This table gives calculated minimum direct gap, ionisation energy and mean nearest-neighbour distance of 9 films that contain scandium. The calculations were done with PBEsol in the unnamed plane-wave code.

```
crystal	crystal structure	film	minimum direct gap (eV)	ionisation energy (eV)	mean nearest-neighbour distance (Å)
Sc5AlN6(100)	C2/m	6.6 Å	0.4	3.298	2.12
ScGa3C3(11-20)	P-6m2	8.6 Å	0.4	4.003	2.00
ScInCu2O4(11-20)	P-3m1	8.1 Å	0.6	4.380	1.88
YSc4GaN6(110)	–	9 Å, Ga at the surface	0.3	4.387	2.16
Sc2TiSiO7(010)	Cm	4.3 Å	3.3	5.340	1.77
ScZnGaO4(11-20)	R3m	4.9 Å	2.5	5.829	1.91
ScAl2InO6(010)	P2_1/c	7.7 Å	2.4	6.310	1.81
Sc2O3(0001)	P-3m1	22.2 Å	4.0	6.872	2.10
ScTaO4(010)	P2/c	5.7 Å	4.1	7.264	1.91
```

- Minimum direct gap and ionisation energy mostly change together, with larger minimum direct gaps going along with higher ionisation energies.
- Sc2TiSiO7(010) and ScAl2InO6(010) go against this. Sc2TiSiO7(010) has the larger minimum direct gap (3.3 eV against 2.4 eV), yet its ionisation energy, 5.340 eV, is lower than that of ScAl2InO6(010), 6.310 eV.
- ScTaO4(010) has the largest minimum direct gap in the table (4.1 eV), and YSc4GaN6(110) has the smallest minimum direct gap (0.3 eV).